The table below lists the formation energy, band gap, volume per atom and density of 13 crystals of space group Cm, all calculated with LDA in CP2K. LDA usually gives volumes slightly smaller than measured ones, and so densities slightly too high.

| crystal | formation energy (eV/atom) | band gap (eV) | volume per atom (Å³) | density (g/cm³) |
|---|---|---|---|---|
| AlGa2InS6 | -0.8679 | 1.44 | 19.5 | 4.034 |
| Mo4Te2SeS5 | -0.8068 | 0.60 | 19.4 | 6.251 |
| Al4Se3S | -0.7806 | 1.08 | 23.2 | 3.373 |
| GaCuI3Br | -0.6821 | 0.00 | 28.4 | 5.792 |
| Al4Ga4P7N | -0.5129 | 0.24 | 18.6 | 3.449 |
| Al2Ga4As3P3 | -0.4255 | 1.07 | 21.0 | 4.286 |
| Al2In3As3N2 | -0.3629 | 0.00 | 19.3 | 5.614 |
| Ga4SbAsP2 | -0.2962 | 0.24 | 22.2 | 5.033 |
| AlIn3SbAsP2 | -0.2210 | 0.24 | 26.2 | 4.990 |
| In3Ag3Te5Se | -0.2048 | 0.00 | 25.0 | 7.666 |
| Ge2BiSbTeSe4 | -0.1493 | 0.00 | 26.5 | 6.402 |
| Ga5InSb3N3 | -0.1418 | 0.00 | 19.3 | 6.231 |
| Si5GeSnC3 | 0.2403 | 0.00 | 13.9 | 4.394 |

Looking down the column, In3Ag3Te5Se has the highest density in the table (7.666 g/cm³), while Al4Se3S has the lowest (3.373 g/cm³). Next, compare band gap and density. In this table, a larger band gap usually goes along with a lower density.

Exceptions do occur, such as Mo4Te2SeS5 compared with Si5GeSnC3. With 0.60 eV against 0.00 eV, Mo4Te2SeS5 has the larger band gap, but its density (6.251 g/cm³) is higher than that of Si5GeSnC3 (4.394 g/cm³). The 3 crystals that contain tellurium have a mean density of 6.773 g/cm³. For the others, the mean is 4.720 g/cm³.